Here we look at 12 crystals that contain oxygen. For each one, CHGNet 0.3.0 calculations in the chgnet package gave the elastic constant C44, volume per atom and elastic constant C33 shown in the table.

| crystal | structure | C44 (GPa) | volume per atom (Å³) | C33 (GPa) |
|---|---|---|---|---|
| BaSnSO2 | P4/mmm | 16.02 | 18.6 | 132.9 |
| CsK2ScV2O8 | P-3m1 | 20.28 | 17.0 | 52.0 |
| MgCd2HgO4 | R3m | 16.64 | 16.3 | 130.9 |
| Mg3WPb3Sb2O14 | P321 | 9.23 | 15.7 | 89.0 |
| Hf2AgSbO6 | R3 | 25.38 | 15.2 | 114.2 |
| GeO2 | P4_12_12 | 32.82 | 15.2 | 30.4 |
| La2CoO4 | I4/mmm | 22.59 | 14.6 | 154.3 |
| In2MoO6 | P4_2/mnm | 36.83 | 12.8 | 255.2 |
| CdNiO2 | R-3m | 21.39 | 11.5 | 174.7 |
| ScFe3O6 | R3 | 52.80 | 11.0 | 183.8 |
| Li2NbVO6 | R-3 | 84.79 | 10.4 | 222.3 |
| Cr3NiO6 | R3 | 66.84 | 10.1 | 167.3 |

BaSnSO2 has the largest volume per atom, 18.6 Å³, and Cr3NiO6 the smallest, 10.1 Å³. Compare the elastic constant C44 and volume per atom columns: a higher elastic constant C44 tends to go with a smaller volume per atom. An exception is GeO2: its elastic constant C44 is higher than that of CdNiO2 (32.82 GPa against 21.39 GPa), yet its volume per atom is larger (15.2 Å³ against 11.5 Å³).